Here we turn to 8 crystals of space group C2/m. Their maximum atomic spin moments, as calculated with r2SCAN in VASP 6.6.1, are listed in the table that follows. The crystal structures used here had been relaxed beforehand with PBE+U. The column for the mean atomic mass requires no calculation, as it is given by the formula of each crystal.

| crystal | max. spin moment of an atom (μB) | mean atomic mass (u) |
|---|---|---|
| Li7Cr5O12 | 2.9 | 20.9 |
| Ti2Mn4O9F2 | 3.8 | 29.3 |
| VMn2Cr3O8 | 4.4 | 31.8 |
| VCr2InO8 | 1.6 | 33.1 |
| V2MnAg2F14 | 4.5 | 33.6 |
| Rb2V3AgF12 | 1.9 | 36.6 |
| MnCr2Cu3O6 | 3.9 | 37.1 |
| Fe2CoCu3O6 | 4.0 | 38.1 |

Within this set of crystals, the maximum atomic spin moment and the mean atomic mass vary without any clear connection between them. Whether all of these crystals can be made is not something calculations of this kind reveal, and some exist only on paper.